A table of crystals that contain lead with mean nearest-neighbour distance, bulk modulus and density

The mean nearest-neighbour distance, bulk modulus and density below are computed values. We got them with PBEsol in VASP, for 8 crystals that contain lead. Don't count the mean atomic mass as a result. It comes from the formula alone.

| crystal | structure | mean nearest-neighbour distance (Å) | mean atomic mass (u) | bulk modulus (GPa) | density (g/cm³) |
|---|---|---|---|---|---|
| PbZrO3 | cubic perovskite | 2.24 | 69 | 170 | 8.09 |
| Ba2TiPbO6 | P4/mmm | 2.18 | 63 | 147 | 7.36 |
| Ba2ZrPbO6 | I4/m | 2.23 | 67 | 139 | 7.40 |
| CdPbF4 | P4/mmm | 2.40 | 66 | 92 | 7.34 |
| Sr2PbO3 | Immm | 2.31 | 72 | 76 | 6.90 |
| Mg2SiPbP4 | I-4 | 2.37 | 51 | 63 | 3.62 |
| Al3Pb | Cu3Au type | 3.08 | 72 | 57 | 5.78 |
| Hg3PbTe4 | P-43m | 2.87 | 165 | 37 | 7.29 |

Now compare the bulk modulus with the density. A higher bulk modulus mostly comes with a higher density. But look at Mg2SiPbP4 and Hg3PbTe4. Mg2SiPbP4 has the higher bulk modulus, 63 GPa against 37 GPa. Yet its density is lower: 3.62 g/cm³ against 7.29 g/cm³. For the density, the two ends are PbZrO3 at 8.09 g/cm³ and Mg2SiPbP4 at 3.62 g/cm³.

One thing to keep in mind. These calculations do not tell us whether every one of these crystals can be made. Some exist only on paper.